# Films that contain barium, calculated electron affinity, band gap and ionisation energy

The electron affinity, band gap and ionisation energy below were calculated for 12 films that contain barium with PBE, using VASP 6.6.1. Before these calculations, each structure was relaxed with PBEsol.

| crystal | crystal structure | film | electron affinity (eV) | band gap (eV) | ionisation energy (eV) |
|---|---|---|---|---|---|
| BaCu2S2(100) | I4/mmm | 3.9 Å | 1.89 | 0.33 | 2.213 |
| BaNaP(10-10) | P-62m | 13.6 Å | 1.78 | 0.58 | 2.368 |
| BaHfN2(11-20) | R3m | 9.1 Å | 2.43 | 0.42 | 2.855 |
| BaS(110) | – | 11 Å, Ba at the surface | 2.08 | 1.61 | 3.687 |
| BaPbH2Cl2(100) | – | 9 Å, Pb at the surface | 2.72 | 2.23 | 4.949 |
| BaHfTe3(100) | Pnma | 16.1 Å | 4.37 | 0.74 | 5.111 |
| Ba3Pb2S5(110) | – | 11 Å, Pb at the surface | 4.55 | 0.63 | 5.184 |
| BaBiBrO2(100) | I4mm | 4.1 Å | 2.72 | 2.77 | 5.489 |
| BaSrHf2O6(100) | I-42m | 8.7 Å | 2.24 | 3.53 | 5.769 |
| BaSrF4(110) | – | 8 Å, Ba at the surface | 0.77 | 5.34 | 6.105 |
| BaCl2(10-10) | P-62m | 20.8 Å | 2.20 | 4.63 | 6.830 |
| BaSrCl4(101) | P4/mmm | 12.3 Å | 1.87 | 5.23 | 7.102 |

Ionisation energy ranges from 2.213 eV for BaCu2S2(100) to 7.102 eV for BaSrCl4(101). The ionisation energy is mostly higher where the band gap is larger. BaS(110) and Ba3Pb2S5(110) break the pattern. The band gap of BaS(110) is larger (1.61 eV against 0.63 eV), but its ionisation energy is lower (3.687 eV against 5.184 eV).